### Crystals that contain selenium: calculated net spin moment per atom and degree of spin polarisation near the Fermi level

The net spin moment per atom and degree of spin polarisation near the Fermi level of 7 crystals that contain selenium were calculated with PW91 in VASP, and the results are collected in the following table. The calculations were done on structures relaxed beforehand with a separate method, PBEsol. Unlike the other columns, the mean atomic mass needs no calculation of this kind, since it follows from the formula.

| crystal | net moment per atom (μB) | mean atomic mass (u) | degree of spin polarisation (%) |
|---|---|---|---|
| VSe (wurtzite) | 1.5 | 64.96 | 66.8 |
| VSe (rock salt) | 1.3 | 64.96 | 81.2 |
| VSe (NiAs type) | 1.0 | 64.96 | 40.0 |
| V2SeO2 (I4/mmm) | 0.7 | 42.57 | 49.6 |
| FeCuSe2 (R-3m) | 0.6 | 69.33 | 28.1 |
| FeCuSe2 (P-42m) | 0.6 | 69.33 | 11.7 |
| VBiSe4 (Cmmm) | 0.1 | 95.97 | 38.6 |

The degree of spin polarisation near the Fermi level ranges from 11.7 % for FeCuSe2 (P-42m) up to 81.2 % for VSe (rock salt). There is a general tendency for the net spin moment per atom to be larger in crystals whose degree of spin polarisation near the Fermi level is higher, even if not every pair follows it. VBiSe4 and FeCuSe2 (P-42m) go against this tendency. VBiSe4 has the higher degree of spin polarisation near the Fermi level (38.6 % against 11.7 %), yet its net spin moment per atom is smaller: 0.1 μB against 0.6 μB.